**Substitution energy, distance to the site's neighbours and change in volume per atom for a set of point defects in crystals that contain antimony**

SevenNet-l3i5 calculations in SevenNet 0.13.0 gave the substitution energy, distance to the site's neighbours and change in volume per atom listed here for 7 point defects in crystals that contain antimony.

```
crystal,crystal structure,defect,substitution energy (eV),mean distance to neighbours (Å),change in volume (%)
BSb,zinc blende,"Be-doped, cell of 32 atoms",-0.507,2.402,1.413
AuSb2,Pa-3,"Pb-doped, cell of 24 atoms",-0.060,2.963,0.564
GaCdSbSe,R3m,"Te-doped, cell of 52 atoms",-0.314,2.811,0.348
Al6Sb3AsP2,Cm,"Si-doped, cell of 48 atoms",1.367,2.514,0.066
Ta2AgSb3,P-4m2,"Mg-doped, cell of 24 atoms",-0.500,2.852,-0.082
Cu2Sb,P4/nmm,"Fe-doped, cell of 24 atoms",0.488,2.713,-0.274
AlInSbP,Cm,"Fe-doped, cell of 24 atoms",1.557,2.450,-1.535
```

- In most pairs of crystals, the one with the larger change in volume per atom has the lower substitution energy.
- Compare Pb-doped AuSb2 and Mg-doped Ta2AgSb3: the change in volume per atom is 0.564 % against -0.082 %, so larger for Pb-doped AuSb2, but the substitution energy of Pb-doped AuSb2, -0.060 eV, is higher than the -0.500 eV of Mg-doped Ta2AgSb3.
- The highest substitution energy belongs to Fe-doped AlInSbP (1.557 eV), the lowest to Be-doped BSb (-0.507 eV).

Neutral defects only, and atoms are exchanged with the pure elements.